The table lists outward shift of the neighbours and maximum shift of a host atom for 8 point defects in crystals that contain selenium, all calculated with Stillinger-Weber in LAMMPS.

```
crystal,crystal structure,defect,mean outward shift of neighbours (Å),max. shift of a host atom (Å)
Hg2SeS,P3m1,"Hg-on-Se antisite, −3% biaxial strain in the (0001) plane, cell of 36 atoms",0.334,0.48
Cd3SeS2,P3m1,"Cd-on-Se antisite, cell of 24 atoms",0.136,0.20
Cd2SeS,R3m,"Se-on-S antisite, cell of 28 atoms",0.058,0.06
Cd3Se2S,Cm,"Cd vacancy (site 6 of 6), cell of 35 atoms",0.014,0.06
Zn6Te5Se,P31m,"Te vacancy (site 1 of 2), cell of 35 atoms",-0.050,0.07
Zn5Se2S3,Cm,"S-on-Se antisite (site 2 of 2), cell of 30 atoms",-0.072,0.08
ZnCdTeSe,R3m,"Se-on-Te antisite, cell of 28 atoms",-0.127,0.13
Zn2SeS,P3m1,"Se vacancy, −3% biaxial strain in the (0001) plane, cell of 35 atoms",-0.293,0.43
```

For this set, outward shift of the neighbours shows no obvious dependence on maximum shift of a host atom. At the top of the range sits the Hg-on-Se antisite in Hg2SeS, with an outward shift of the neighbours of 0.334 Å. The Se vacancy in Zn2SeS is at the bottom with -0.293 Å. Among the 4 crystals that contain zinc, the mean outward shift of the neighbours comes to -0.136 Å, while the others have a mean of 0.136 Å.